## How crystals of space group P2/c compare: density, Poisson's ratio and shear modulus

Below are calculated density, Poisson's ratio and shear modulus for 13 crystals of space group P2/c. The calculations used MACE-MPA-0 and ran in MACE.

| crystal | density (g/cm³) | Poisson's ratio | shear modulus (GPa) |
|---|---|---|---|
| ZrGeO4 | 4.930 | 0.41 | 31.11 |
| ZnOsO4 | 7.827 | 0.34 | 43.24 |
| ReMoB2 | 12.366 | 0.33 | 150.24 |
| LaNbO4 | 5.791 | 0.33 | 49.78 |
| ScNbO4 | 4.630 | 0.33 | 61.44 |
| TaInO4 | 7.941 | 0.32 | 65.05 |
| LuNbO4 | 7.611 | 0.32 | 61.40 |
| YNbO4 | 5.344 | 0.32 | 59.61 |
| Hf2SiGeO8 | 7.090 | 0.31 | 89.93 |
| DyTaO4 | 8.950 | 0.30 | 63.35 |
| Co8PdRu | 9.549 | 0.28 | 96.99 |
| YSc4GaN6 | 4.944 | 0.24 | 110.07 |
| TiVSi4 | 4.420 | 0.22 | 113.31 |

The density ranges from 4.420 g/cm³ for TiVSi4 up to 12.366 g/cm³ for ReMoB2. There is no obvious pattern between the density and the shear modulus in these data. Look at ScNbO4 4.630 g/cm³, YNbO4 5.344 g/cm³, LaNbO4 5.791 g/cm³. Only one element changes, down a single group, and the density goes up every time.